### Minimum optical phonon frequency, maximum zone-centre phonon frequency without LO shift and density of crystals of two elements

Listed here are 11 crystals of two elements with their minimum optical phonon frequency, maximum zone-centre phonon frequency without LO shift and density, as calculated with HSE06+D3(BJ) in the unnamed code. The mean atomic mass in the table is not a result of the calculations. It follows directly from the formula.

| crystal | min. optical phonon at Γ (cm⁻¹) | max. phonon at Γ, no LO shift (cm⁻¹) | density (g/cm³) | mean atomic mass (u) |
|---|---|---|---|---|
| SnO2 (CdI2 type) | 429.7 | 541.4 | 6.433 | 50.24 |
| H5C7 (P2_1) | 31.9 | 3241.3 | 1.291 | 7.43 |
| SiO2 (CdI2 type) | 575.8 | 878.8 | 3.643 | 20.03 |
| HC2 (P2_1/c) | 34.9 | 3225.9 | 1.460 | 8.34 |
| TaO2 (CdI2 type) | 353.4 | 636.4 | 9.776 | 70.98 |
| SnS2 (R-3m) | 27.9 | 377.1 | 4.646 | 60.94 |
| NiO2 (CdI2 type) | 584.0 | 721.5 | 5.184 | 30.23 |
| In2Se3 (Cmc2_1) | 34.6 | 248.3 | 5.961 | 93.31 |
| SeO2 (Aea2) | -30.8 | 975.3 | 3.805 | 36.99 |
| GeO2 (CdI2 type) | 444.6 | 640.0 | 5.447 | 34.88 |
| V2O5 (P2_1/m) | 93.8 | 1160.1 | 3.878 | 25.98 |

Where one crystal has a higher density than another, its mean atomic mass is usually higher too. The mean atomic mass of NiO2 is lower than that of SeO2 (30.23 u against 36.99 u), even though NiO2 has the higher density (5.184 g/cm³ against 3.805 g/cm³).

Density is mean atomic mass over volume per atom. The volume per atom of SeO2 is 16.14 Å³, that of NiO2 is 9.68 Å³, and this difference more than makes up for the heavier atoms of SeO2. Averaged over the 7 crystals that contain oxygen, the density comes to 5.452 g/cm³, against 3.340 g/cm³ for the rest. Of the crystals listed, TaO2 has the highest density, 9.776 g/cm³, and H5C7 the lowest, 1.291 g/cm³. I list imaginary phonon frequencies in the table as negative numbers. Any such entry shows that the structure, as given, is not stable.